# Poisson's ratio, elastic constant C13 and volume per atom calculated for crystals of three elements

The table below lists the Poisson's ratio, elastic constant C13 and volume per atom of 9 crystals of three elements, all calculated with PBEsol in the unnamed plane-wave code.

| crystal | structure | Poisson's ratio | C13 (GPa) | volume per atom (Å³) |
|---|---|---|---|---|
| ZrSn2N4 | R3m | 0.3071 | 118.3 | 13.338 |
| TiCuW | P4/nmm | 0.2982 | 130.1 | 14.314 |
| Ta2Al5Cu | P4/mmm | 0.2494 | 78.3 | 15.373 |
| Al3InN4 | I4/mmm | 0.2131 | 159.5 | 9.525 |
| GePb2C | P3m1 | 0.3562 | 42.3 | 24.503 |
| W3MoN4 | P-6m2 | 0.3121 | 267.3 | 10.025 |
| Ti2SiN | P6_3/mmc | 0.2384 | 134.7 | 12.015 |
| AlCu6Rh | P-6m2 | 0.3490 | 107.4 | 11.973 |
| ZrCrN2 | P4/mmm | 0.2389 | 93.5 | 10.529 |

Across the table, the volume per atom was generally smaller for crystals whose elastic constant C13 was higher. TiCuW did not follow this tendency. Its elastic constant C13 was higher than that of ZrCrN2 (130.1 GPa against 93.5 GPa), yet its volume per atom was larger, at 14.314 Å³ against 10.529 Å³. We compared the 5 crystals that contain nitrogen with the rest: their mean volume per atom was 11.086 Å³, compared with 16.541 Å³ for the others.